# Crystals of space group P-4m2: formation energy, shear modulus and Debye temperature

This data set lists the formation energy, shear modulus and Debye temperature of 7 crystals of space group P-4m2, all calculated with PBE in VASP.

```
crystal   formation energy (eV/atom)  shear modulus (GPa)  elastic Debye temperature (K)
Al2BiAs                        −0.15                   29                         262.25
Zn2SeS                         −0.75                   30                         303.82
AlInAs2                        −0.35                   32                         292.28
YInN2                          −0.66                   34                         322.52
Ga3AlAs4                       −0.38                   41                         337.70
AlGa3P4                        −0.47                   50                         449.01
TiAlN2                         −1.20                   83                         697.38
```

The formation energy and the Debye temperature tend to run in opposite directions here: a higher formation energy usually comes with a lower Debye temperature. Ga3AlAs4 and Zn2SeS go against this tendency. The formation energy of Ga3AlAs4 (−0.38 eV/atom) is higher than that of Zn2SeS (−0.75 eV/atom), yet its Debye temperature (337.70 K) is higher than the Debye temperature of Zn2SeS (303.82 K). Al2BiAs has the highest formation energy in this set, −0.15 eV/atom, while TiAlN2 has the lowest, −1.20 eV/atom. Averaged over the 3 crystals that contain arsenic, the formation energy is −0.29 eV/atom. For the remaining crystals the mean is −0.77 eV/atom.